Table of density and volume per atom for crystals that contain oxygen

For each of 14 crystals that contain oxygen, the density and volume per atom were calculated with PET-MAD-S 1.6 using UPET and are given in the table below.

<table>
<tr><th>crystal</th><th>structure</th><th>density (g/cm³)</th><th>volume per atom (Å³)</th></tr>
<tr><td>SiGeO4</td><td>P222_1</td><td>3.0</td><td>15.33</td></tr>
<tr><td>NbWO5</td><td>I4mm</td><td>4.6</td><td>18.31</td></tr>
<tr><td>WSnO5</td><td>I4mm</td><td>4.9</td><td>18.43</td></tr>
<tr><td>BaMoGeO6</td><td>P312</td><td>5.1</td><td>14.48</td></tr>
<tr><td>WGe2O5</td><td>C2/m</td><td>5.6</td><td>15.16</td></tr>
<tr><td>NaSbO3</td><td>Pnma</td><td>5.7</td><td>11.30</td></tr>
<tr><td>ZnO</td><td>P6_3mc</td><td>5.7</td><td>11.79</td></tr>
<tr><td>VAg3O4</td><td>C2/c</td><td>6.3</td><td>14.49</td></tr>
<tr><td>ZnCdO2</td><td>Cm</td><td>6.3</td><td>13.79</td></tr>
<tr><td>SrZrCo2O6</td><td>P4/mmm</td><td>6.5</td><td>10.09</td></tr>
<tr><td>KTaO3</td><td>Amm2</td><td>7.0</td><td>12.74</td></tr>
<tr><td>MgCd3O4</td><td>Pm-3m</td><td>7.2</td><td>12.35</td></tr>
<tr><td>LaGaO3</td><td>Imma</td><td>7.2</td><td>11.76</td></tr>
<tr><td>TiHgO3</td><td>R-3c</td><td>8.6</td><td>11.45</td></tr>
</table>

Most crystals with a larger volume per atom show a lower density. Compare KTaO3 and NaSbO3. The volume per atom is 12.74 Å³ for KTaO3 and 11.30 Å³ for NaSbO3, and the density is 7.0 g/cm³ for KTaO3 and 5.7 g/cm³ for NaSbO3. The crystal with the larger volume per atom thus has the higher density, against the tendency. KTaO3 is denser than NaSbO3 because its atoms are heavier on average (53.6 u against 38.5 u). Density is mean atomic mass over volume per atom, and the mass ratio exceeds the volume ratio. WSnO5 has the largest volume per atom in the table, 18.43 Å³, and SrZrCo2O6 the smallest, 10.09 Å³. With a volume per atom of 11.30 Å³ for NaSbO3 and 11.45 Å³ for TiHgO3, the two are almost equal in volume per atom. Their density, at 5.7 g/cm³ and 8.6 g/cm³, is not.